Calculations with CHGNet 0.3.0 in the chgnet package gave elastic constant C11, elastic constant C12, elastic constant C44 and estimated Vickers hardness for 8 crystals that contain indium, as tabulated below.

| crystal | structure | C11 (GPa) | C12 (GPa) | C44 (GPa) | estimated Vickers hardness (GPa) |
|---|---|---|---|---|---|
| GaInAs2 | P3m1 | 47.17 | 43.0 | 2.81 | 0 |
| InAlSb2 | P3m1 | 32.86 | 26.7 | 1.57 | 0 |
| InAs | zinc blende | 42.71 | 31.0 | 11.74 | 1 |
| AlIn3N4 | R3m | 162.51 | 84.2 | 11.26 | 3 |
| GaIn3N4 | R3m | 146.34 | 85.5 | 21.93 | 4 |
| InN | wurtzite | 142.81 | 74.8 | 22.55 | 4 |
| GaInN2 | P3m1 | 183.07 | 107.7 | 35.00 | 6 |
| InAlN2 | P3m1 | 249.82 | 117.0 | 40.17 | 9 |

Crystals with a higher estimated Vickers hardness mostly have a higher elastic constant C44 as well. Compare AlIn3N4 and InAs: AlIn3N4 has the higher estimated Vickers hardness (3 GPa, 1 GPa), yet its elastic constant C44 of 11.26 GPa is lower than that of InAs, 11.74 GPa.